# Computed values of density of states near the Fermi level and volume per atom for crystals of three elements

This table records the density of states near the Fermi level and volume per atom calculated for 9 crystals of three elements. VASP was used with r2SCAN throughout.

| crystal | DOS within 0.2 eV of the Fermi level (states/eV per atom) | volume per atom (Å³) |
|---|---|---|
| TaW3N4 (Amm2) | 0.438 | 10.320 |
| TaNbB2 (P4/mmm) | 0.186 | 12.144 |
| Ru5Si4Ge (R-3m) | 0.140 | 12.657 |
| NiSi2P3 (Imm2) | 0.220 | 17.082 |
| InBP2 (P-3m1) | 0.342 | 17.259 |
| In4Cu5Sn (Cm) | 0.276 | 17.991 |
| ZrTiSn2 (Pmn2_1) | 0.371 | 21.642 |
| GeSb2Se4 (R-3m) | 0.345 | 24.300 |
| Si2Ge5Sn3 (R3m) | 0.041 | 25.793 |

The density of states near the Fermi level ranged from 0.041 states/eV per atom for Si2Ge5Sn3 to 0.438 states/eV per atom for TaW3N4. Sorting the crystals by volume per atom did not bring the densities of states near the Fermi level into any clear order. The 3 crystals that contain silicon had a mean density of states near the Fermi level of 0.134 states/eV per atom, the others one of 0.326 states/eV per atom.